The table below lists the density, mean nearest-neighbour distance, formation energy and density of states near the Fermi level of 11 crystals of space group I4/mmm. All values were calculated with LDA in VASP 6.6.1.

```
crystal   density (g/cm³)  mean nearest-neighbour distance (Å)  formation energy (eV/atom)  DOS within 0.2 eV of the Fermi level (states/eV per atom)
TaNb2W2             14.82                                 2.75                     -0.0626                                                      0.739
CsRe2P2              8.78                                 2.63                     -0.2703                                                      0.719
CaMg2                1.86                                 3.15                     -0.0702                                                      0.562
ZrV2C3               6.33                                 2.04                     -0.4531                                                      0.551
CaCd2                6.29                                 3.03                     -0.3097                                                      0.419
NaZn2Ga2             5.55                                 2.60                     -0.0575                                                      0.414
ZrTi4N5              6.04                                 2.07                     -2.1356                                                      0.399
NbW2                15.93                                 2.73                     -0.0589                                                      0.389
Al3Os2              11.39                                 2.55                     -0.5015                                                      0.380
Al3Ru2               7.10                                 2.52                     -0.6800                                                      0.269
Zn5Te2S3             6.01                                 2.44                     -0.3908                                                      0.146
```

Crystals with a larger mean nearest-neighbour distance tend to have a higher formation energy as well. The tendency does not hold for CaCd2 and NaZn2Ga2. Of the two, CaCd2 has the larger mean nearest-neighbour distance, at 3.03 Å compared with 2.60 Å. Its formation energy, however, is lower: -0.3097 eV/atom compared with -0.0575 eV/atom. ZrV2C3 and ZrTi4N5 have nearly the same mean nearest-neighbour distance, at 2.04 Å and 2.07 Å. Their formation energies, however, differ clearly: -0.4531 eV/atom and -2.1356 eV/atom.

With LDA, volumes usually come out slightly too small. The densities are correspondingly slightly too high.